### A table of crystals of space group R-3m that contain nitrogen: lattice parameter a and minimum direct gap

Using r2SCAN+rVV10 in VASP, we calculated the lattice parameter a and minimum direct gap of 14 crystals of space group R-3m that contain nitrogen, and the results are collected in the table below. Mean atomic masses come straight from the formulae rather than from the calculations.

| crystal | mean atomic mass (u) | a (Å) | minimum direct gap (eV) |
|---|---|---|---|
| ZrIN | 77.38 | 3.727 | 2.15 |
| HfIN | 106.47 | 3.682 | 2.50 |
| ScAlN2 | 24.99 | 3.036 | 3.00 |
| ScInN2 | 46.95 | 3.259 | 3.02 |
| HfBrN | 90.80 | 3.596 | 2.74 |
| ScGaN2 | 35.67 | 3.113 | 3.31 |
| ZrNCl | 46.89 | 3.606 | 2.45 |
| HfNCl | 75.98 | 3.557 | 2.87 |
| MgTiN2 | 25.05 | 3.007 | 1.70 |
| HfGeN2 | 69.78 | 3.223 | 1.45 |
| NaN3 | 16.25 | 3.549 | 4.82 |
| MgHfN2 | 57.70 | 3.168 | 2.80 |
| GaInN2 | 53.14 | 3.136 | 1.18 |
| MgZrN2 | 35.89 | 3.208 | 2.46 |

As a loose trend, the mean atomic mass is higher in those crystals whose lattice parameter a is larger. The comparison of NaN3 with GaInN2 goes against the trend. With 3.549 Å to 3.136 Å, NaN3 has the larger lattice parameter a, but with 16.25 u to 53.14 u, its mean atomic mass is the lower of the two. ZrNCl and HfGeN2 break the pattern too: ZrNCl has the larger lattice parameter a (3.606 Å against 3.223 Å), yet its mean atomic mass, at 46.89 u, is lower than that of HfGeN2 (69.78 u). HfBrN and ZrNCl have almost the same lattice parameter a, 3.596 Å and 3.606 Å, yet their mean atomic mass differs clearly: 90.80 u against 46.89 u. Where only one element changes, going down a group of the periodic table, the lattice parameter a climbs each time (ScAlN2 3.036 Å, ScGaN2 3.113 Å, ScInN2 3.259 Å).